# Formation energy and volume per atom of crystals that contain antimony, calculated values

Below are 17 crystals that contain antimony with their formation energy and volume per atom. The values were calculated with PBE+D3(BJ), using GPAW 26.7.0. The mean atomic mass column comes from the formula, not from the calculations.

| crystal | structure | formation energy (eV/atom) | mean atomic mass (u) | volume per atom (Å³) |
|---|---|---|---|---|
| YSbI6 | R3 | −1.234 | 121.51 | 40.93 |
| Bi2Sb4Te7Se2 | C2/m | −0.193 | 130.41 | 30.83 |
| GaIn2Sb2As | P3m1 | −0.098 | 102.97 | 30.57 |
| InSbTe3 | R3m | −0.186 | 123.88 | 30.51 |
| Sb2SeSI2 | Pmc2_1 | −0.516 | 101.39 | 29.80 |
| Bi3SbTe3S3 | Cm | −0.273 | 122.77 | 29.19 |
| Bi2Sb2Te3S3 | C2/m | −0.262 | 114.05 | 28.75 |
| Sb6Te4Se3S2 | Cm | −0.213 | 102.80 | 27.79 |
| AlIn3Bi2Sb2 | Fmm2 | 0.039 | 129.12 | 27.60 |
| Sb8Se3S | P3m1 | −0.121 | 103.59 | 26.76 |
| InB2Sb3 | P-6m2 | 0.579 | 83.62 | 22.44 |
| Sb2Se2O | P4/nmm | −0.563 | 83.49 | 21.73 |
| TaSbCl | P3m1 | −0.427 | 112.72 | 21.38 |
| TaSbS4 | P3m1 | −0.648 | 71.83 | 20.81 |
| SbPS4 | P3m1 | −0.131 | 46.83 | 20.20 |
| Sb3As5O12 | P1 | −1.213 | 46.59 | 16.43 |
| NbSbF8 | C2/m | −2.571 | 36.67 | 14.96 |

As a tendency, a higher mean atomic mass goes with a larger volume per atom. AlIn3Bi2Sb2 and GaIn2Sb2As go against this. The mean atomic mass of AlIn3Bi2Sb2 is higher (129.12 u against 102.97 u), but its volume per atom is smaller (27.60 Å³ against 30.57 Å³). YSbI6 and InSbTe3 show that a similar mean atomic mass need not mean a similar volume per atom: 121.51 u and 123.88 u, but 40.93 Å³ and 30.51 Å³. The volume per atom is largest for YSbI6 (40.93 Å³) and smallest for NbSbF8 (14.96 Å³).